We calculated the density of states near the Fermi level and formation energy of 15 crystals that contain copper with PBE in Quantum ESPRESSO and list the results below. The mean atomic mass is independent of the calculations, being determined by the formula.

```
crystal            mean atomic mass (u)  DOS within 0.2 eV of the Fermi level (states/eV per atom)  formation energy (eV/atom)
CuPbH4 (P4/mmm)                    45.8                                                      0.219                        0.51
TiAlCoCu (P4mm)                    49.3                                                      0.726                       -0.34
Zn3Cu3P4 (P-43m)                   51.1                                                      0.374                        0.03
CuSe (P4_2/mmc)                    71.3                                                      0.361                       -0.10
CuSe2 (Pnnm)                       73.8                                                      0.499                       -0.09
Cu4AgRh (Cm)                       77.5                                                      0.500                        0.10
NbCu (P4/nmm)                      78.2                                                      0.985                        0.14
NiCuSn (I4/mmm)                    80.3                                                      0.440                       -0.09
CuPb2O3 (Immm)                     87.7                                                      0.148                       -0.81
Cu6PbSb (P4/mmm)                   88.8                                                      0.295                        0.18
Ti2CoCu3W2 (I4mm)                  89.1                                                      0.836                        0.06
Cu2SnSb (P-6m2)                    91.9                                                      0.403                       -0.01
MnCuTe2 (R-3m)                     93.4                                                      0.316                       -0.03
CuSn4 (I4/mmm)                    107.7                                                      0.458                        0.09
Cu2Hg2N (P4/mmm)                  108.5                                                      0.361                        0.43
```

Across the table, the density of states near the Fermi level varies without evident dependence on the mean atomic mass. CuPb2O3 and Ti2CoCu3W2 have nearly the same mean atomic mass, 87.7 u and 89.1 u, but clearly different values of density of states near the Fermi level, 0.148 states/eV per atom and 0.836 states/eV per atom.